**Computed bulk modulus, formation energy and shear modulus of crystals of space group P4/nmm**

This memo covers 16 crystals of space group P4/nmm. For each, bulk modulus, formation energy and shear modulus were calculated with PBEsol, using the unnamed plane-wave code.

```
crystal     bulk modulus (GPa)  formation energy (eV/atom)  shear modulus (GPa)
KLaMoO4                   98.3                      -2.425                   44
ThNCl                     94.0                      -2.221                   47
CaMgBiF                   45.6                      -1.759                   22
ThAs2                    100.5                      -1.062                   45
CaPdBN                   133.1                      -0.987                   72
LaNiBP                   115.4                      -0.747                   49
ScTiSi                   108.6                      -0.739                   52
LiMgAs                    52.7                      -0.677                   39
TaNbC2                   332.9                      -0.665                  218
ThBi2                     71.9                      -0.570                   30
Sc2TaNbRu4               219.0                      -0.557                  105
NaAgTe                    32.9                      -0.520                   13
VWN                      325.5                      -0.472                  162
LiMgBi                    37.2                      -0.402                   20
YMnGa                     85.7                      -0.315                   37
ZnFe2Co4Si               222.9                      -0.257                  102
```

The bulk modulus ranges from 32.9 GPa for NaAgTe to 332.9 GPa for TaNbC2. The trend is positive. Crystals whose bulk modulus is higher usually show a higher shear modulus. KLaMoO4 and ThNCl do not fit. With 98.3 GPa against 94.0 GPa, KLaMoO4 has the higher bulk modulus. Its shear modulus, 44 GPa, is nonetheless lower than that of ThNCl, 47 GPa.